**Crystals of two elements: density and volume per atom**

For 9 crystals of two elements, the density and volume per atom were calculated with PBE using ABINIT, and the results are collected in the table below. The mean atomic mass is not a calculated result but follows directly from the chemical formula.

```
crystal,density (g/cm³),mean atomic mass (u),volume per atom (Å³)
TiO2 (P4_2/mnm),4.16,26.62,10.6
CoP (P4/mmm),6.72,44.95,11.1
HfO2 (Pca2_1),10.30,70.16,11.3
ScB (P4/mmm),3.56,27.88,13.0
NiSi2 (fluorite),4.73,38.29,13.4
TaS2 (P4/mmm),5.97,81.69,22.7
GaSb (I-4m2),6.59,95.74,24.1
RbCl (rock salt),2.67,60.46,37.6
SnTe (zinc blende),4.34,123.16,47.1
```

On balance, a larger volume per atom goes with a higher mean atomic mass in this set. An exception is ScB compared with CoP: although the volume per atom of ScB is larger (13.0 Å³ against 11.1 Å³), its mean atomic mass is lower (27.88 u against 44.95 u). In the same way, although the volume per atom of NiSi2 (13.4 Å³) is larger than that of HfO2 (11.3 Å³), the mean atomic mass of NiSi2 (38.29 u) is lower than that of HfO2 (70.16 u). The volume per atom ranges from 10.6 Å³ for TiO2 up to 47.1 Å³ for SnTe.

The densities are probably slightly low, since PBE usually gives volumes somewhat larger than measured.